Data brief: densities of states near the Fermi level of crystals of two elements

This brief covers 13 crystals of two elements. Their densities of states near the Fermi level were calculated with SCAN+rVV10, run in VASP. The mean atomic mass is not a calculated result but follows from the formula.

```
crystal           mean atomic mass (u)  DOS within 0.2 eV of the Fermi level (states/eV per atom)
PdRh2 (Immm)                    104.08                                                       1.63
NiRh2 (Immm)                     88.17                                                       1.52
Pd2Si (P-62m)                    80.31                                                       0.19
FeNi (P4/mmm)                    57.27                                                       0.57
AsS (NiAs type)                  53.49                                                       0.44
VSi2 (P6_422)                    35.70                                                       0.54
ZnO (CsCl type)                  40.69                                                       0.05
CuO (P4_2/mmc)                   39.77                                                       0.55
GeSe (CsCl type)                 75.80                                                       0.56
Ga6Mo (Fm-3m)                    73.47                                                       0.80
LiO (P4_2/mmc)                   11.47                                                       0.10
Zr2Ni (I4/mcm)                   80.38                                                       0.93
TaMo (Cmmm)                     138.45                                                       0.66
```

The mean atomic mass and the density of states near the Fermi level broadly move together: crystals with a higher mean atomic mass generally have a higher density of states near the Fermi level. Pd2Si and FeNi run against this: Pd2Si has the higher mean atomic mass (80.31 u against 57.27 u), yet its density of states near the Fermi level is lower, 0.19 states/eV per atom against 0.57 states/eV per atom.